Computed mean nearest-neighbour distances for a set of crystals that contain germanium

For 17 crystals that contain germanium, the mean nearest-neighbour distances were calculated with AM05 using VASP 6.6.1, and the results are gathered in the following table. The mean atomic mass requires no calculation, since it is fixed by the chemical formula alone.

```
crystal	mean atomic mass (u)	mean nearest-neighbour distance (Å)
Pt4GeSn (P-6m2)	161.94	2.6319
W2Ge (I4/mcm)	146.77	2.5479
GePb (zinc blende)	139.91	2.7562
Ge2Pb (P-6m2)	117.49	2.5720
GeTe2 (P4_12_12)	109.28	2.6071
CeAg2Ge2 (I4/mmm)	100.22	2.6514
GeSn (P2_1)	95.67	2.5941
GeSn (P2)	95.67	2.7677
Ge6SnPb (P3m1)	95.21	2.5446
GeSb2Se4 (I-4m2)	90.29	2.7987
LiPd2Ge (Heusler)	73.10	2.5936
HfCo6Si2Ge4 (P-6m2)	67.60	2.3892
Si2Ge5Sn (P3m1)	67.25	2.4495
TaSi2Ge2C (P3m1)	65.73	2.1911
Si5Ge6Pb (P3m1)	65.28	2.4293
SiGe (Pmc2_1)	50.36	2.3843
Si4Ge3C (P-43m)	42.78	2.1424
```

Within this set, GeSb2Se4 has the largest mean nearest-neighbour distance, at 2.7987 Å, whereas Si4Ge3C has the smallest mean nearest-neighbour distance, at 2.1424 Å. As a rough tendency, rather than a strict rule, the mean atomic mass is higher for those crystals whose mean nearest-neighbour distance is larger. The comparison between GeSb2Se4 and W2Ge does not fit this picture. The mean nearest-neighbour distance of GeSb2Se4 is 2.7987 Å, larger than the 2.5479 Å of W2Ge, but the mean atomic mass of GeSb2Se4 is lower, at 90.29 u compared with 146.77 u.